Here we have 10 point defects in crystals that contain aluminium. For each one, the change in volume per atom and distance to the site's neighbours were calculated with MACE-MPA-0 in MACE 0.3.16.

| crystal | crystal structure | defect | change in volume (%) | mean distance to neighbours (Å) |
|---|---|---|---|---|
| Al5InAs6 | P-3m1 | 20% Pb | 8.3 | 3.212 |
| Al3NiPtRh | P4mm | Cd-doped, cell of 24 atoms | 2.1 | 2.865 |
| Al7Cu2Ru5 | P4/mmm | 7.14% Ge | 0.2 | 2.769 |
| Al3Sb2As | P3m1 | 12.5% Te | 0.9 | 2.760 |
| Al4CuRu | P4/mmm | 25% Pt | 1.2 | 2.629 |
| AlGaIn2As4 | R3m | 12.5% Ge | −1.1 | 2.540 |
| Y3Sc2AlN6 | P3m1 | 5.56% C | 0.8 | 2.417 |
| AlMoB | Cmcm | 10% Ga | 0.1 | 2.408 |
| YAlO3 | R32 | Zr-doped, cell of 40 atoms | −1.2 | 2.144 |
| Al2PN | R3m | Ga-doped, cell of 28 atoms | 0.1 | 1.981 |

Al5InAs6 with 20% Pb has the largest change in volume per atom here, 8.3 %. Zr-doped YAlO3 has the smallest, −1.2 %. Now compare the change in volume per atom with the distance to the site's neighbours. Crystals whose change in volume per atom is larger mostly have a larger distance to the site's neighbours too. This is a tendency, not a strict rule. Compare Al4CuRu with 25% Pt with Al7Cu2Ru5 with 7.14% Ge. The change in volume per atom is 1.2 % for Al4CuRu with 25% Pt and 0.2 % for Al7Cu2Ru5 with 7.14% Ge. The distance to the site's neighbours is 2.629 Å for Al4CuRu with 25% Pt and 2.769 Å for Al7Cu2Ru5 with 7.14% Ge. So here the trend breaks, since the distance to the site's neighbours of Al4CuRu with 25% Pt is smaller.